Calculations with GFN1-xTB in tblite give the density and mean nearest-neighbour distance of the 9 crystals of space group I-4m2 listed here. Mean atomic masses are given for reference. They follow from the chemical formulas and are not results of the calculations.

| crystal | density (g/cm³) | mean atomic mass (u) | mean nearest-neighbour distance (Å) |
|---|---|---|---|
| Si6SnC7 | 3.8 | 26.52 | 1.9379 |
| Si6GeC7 | 3.4 | 23.23 | 1.9424 |
| Si6PbC7 | 4.6 | 32.84 | 1.9573 |
| Ti4CN | 4.8 | 36.25 | 2.0966 |
| Al3Ga2In2P7 | 3.5 | 47.63 | 2.4243 |
| Ga3In2P5 | 4.2 | 59.37 | 2.4735 |
| Ga2InAs2P | 5.0 | 72.51 | 2.4746 |
| Si3GeSn2 | 4.2 | 65.72 | 2.5320 |
| Ge2Sn | 5.5 | 87.99 | 2.5657 |

On the whole, the mean atomic mass and the mean nearest-neighbour distance rise together: where the mean atomic mass is higher, the mean nearest-neighbour distance is mostly larger too. Si6SnC7 and Si6GeC7 go against this tendency. The mean atomic mass of Si6SnC7 is higher (26.52 u against 23.23 u), while its mean nearest-neighbour distance is smaller: 1.9379 Å against 1.9424 Å.

The series Si6GeC7 1.9424 Å, Si6SnC7 1.9379 Å, Si6PbC7 1.9573 Å differs only in one element, taken from successive rows of the same group. The mean nearest-neighbour distance does not follow a steady trend along it. The largest mean nearest-neighbour distance in the table belongs to Ge2Sn (2.5657 Å), the smallest to Si6SnC7 (1.9379 Å).